I calculated the lattice parameter a, lattice parameter b and formation energy of 6 crystals of space group Immm that contain bismuth with PET-OMAD-S in UPET and list the results in the table below.

```json
[
  {"crystal": "Li9BiSb2", "a (Å)": 4.6202, "b (Å)": 6.55, "formation energy (eV/atom)": -0.63},
  {"crystal": "InBi2N3", "a (Å)": 3.4323, "b (Å)": 5.00, "formation energy (eV/atom)": 0.53},
  {"crystal": "BiSbSe3", "a (Å)": 4.0587, "b (Å)": 5.86, "formation energy (eV/atom)": -0.13},
  {"crystal": "Ba3SrBi2", "a (Å)": 5.1806, "b (Å)": 5.24, "formation energy (eV/atom)": -0.80},
  {"crystal": "Li9Bi2Sb", "a (Å)": 4.6600, "b (Å)": 6.60, "formation energy (eV/atom)": -0.60},
  {"crystal": "BiSbTe3", "a (Å)": 4.3460, "b (Å)": 6.29, "formation energy (eV/atom)": -0.07}
]
```

In terms of lattice parameter a, Ba3SrBi2 (5.1806 Å) and InBi2N3 (3.4323 Å) mark the two ends of the set. As a rule, though not without exceptions, the crystals with a larger lattice parameter a are those whose formation energy is lower. An exception: Li9Bi2Sb has a larger lattice parameter a than Li9BiSb2 (4.6600 Å against 4.6202 Å), yet its formation energy of -0.60 eV/atom is higher than the -0.63 eV/atom of Li9BiSb2.